Calculations with HSE06@PBE in GPAW 26.7.0 gave the band gaps listed here for 10 crystals that contain gallium. All calculations use crystal structures relaxed previously with PBE. The mean atomic mass is taken from the formula rather than from the calculations.

```
crystal,structure,band gap (eV),mean atomic mass (u)
Na2LiGaAs2,Cmce,1.28,45.4
AlGa3In2N6,P3m1,1.49,45.8
Al2Ga3As4P,Cm,1.71,59.4
Ga2Se3,Cc,1.81,75.3
Al3Ga3In2N8,Pm,2.10,39.5
AlGa6InP8,Pm,2.11,50.5
LiGaO2,P3m1,2.35,27.2
Al2GaP3,Cc,2.36,36.1
HfGaN2F,P-6m2,2.66,59.0
LaYGa2O6,P-3m1,4.02,46.3
```

The band gap is largest for LaYGa2O6 (4.02 eV) and smallest for Na2LiGaAs2 (1.28 eV). Sorting the crystals by mean atomic mass reveals no clear pattern in the band gap.